Calculations with PET-OMat-S in UPET provided the mean nearest-neighbour distances of the 15 crystals of space group R-3m that contain silver collected in the following table. The mean atomic mass given in the table is not a result of the calculations. It follows directly from the chemical formula.

<table>
<tr><th>crystal</th><th>mean nearest-neighbour distance (Å)</th><th>mean atomic mass (u)</th></tr>
<tr><td>Li3Ni3AgO8</td><td>2.02</td><td>28.85</td></tr>
<tr><td>NbAgN2</td><td>2.25</td><td>57.20</td></tr>
<tr><td>Al2Co2Ag</td><td>2.53</td><td>55.94</td></tr>
<tr><td>Li3AgCl4</td><td>2.61</td><td>33.81</td></tr>
<tr><td>Ag2PSe</td><td>2.65</td><td>81.42</td></tr>
<tr><td>CrAgSe2</td><td>2.65</td><td>79.45</td></tr>
<tr><td>NiAg</td><td>2.71</td><td>83.28</td></tr>
<tr><td>Ag5Ge2</td><td>2.71</td><td>97.80</td></tr>
<tr><td>AgMo</td><td>2.78</td><td>101.91</td></tr>
<tr><td>LiAg</td><td>2.79</td><td>57.41</td></tr>
<tr><td>InCd2Ag4Pd</td><td>2.86</td><td>109.69</td></tr>
<tr><td>Ag4Pt</td><td>2.87</td><td>125.31</td></tr>
<tr><td>Li4InAgPb2</td><td>2.88</td><td>83.11</td></tr>
<tr><td>AgAu</td><td>2.92</td><td>152.42</td></tr>
<tr><td>Ag3Au</td><td>2.92</td><td>130.15</td></tr>
</table>

- The table shows a tendency for the mean nearest-neighbour distance to increase along with the mean atomic mass, such that crystals with a higher mean atomic mass mostly have a larger mean nearest-neighbour distance.
- AgMo and Li4InAgPb2 do not follow the tendency. The mean atomic mass is 101.91 u for AgMo and 83.11 u for Li4InAgPb2, so higher for AgMo, while the mean nearest-neighbour distance of AgMo (2.78 Å) is smaller than that of Li4InAgPb2 (2.88 Å).
- A further exception is found for NiAg and LiAg: NiAg has the higher mean atomic mass of the two (83.28 u against 57.41 u), yet its mean nearest-neighbour distance of 2.71 Å is smaller than that of LiAg (2.79 Å).
- NbAgN2 and LiAg have nearly the same mean atomic mass, 57.20 u and 57.41 u, yet their mean nearest-neighbour distances differ clearly, at 2.25 Å and 2.79 Å.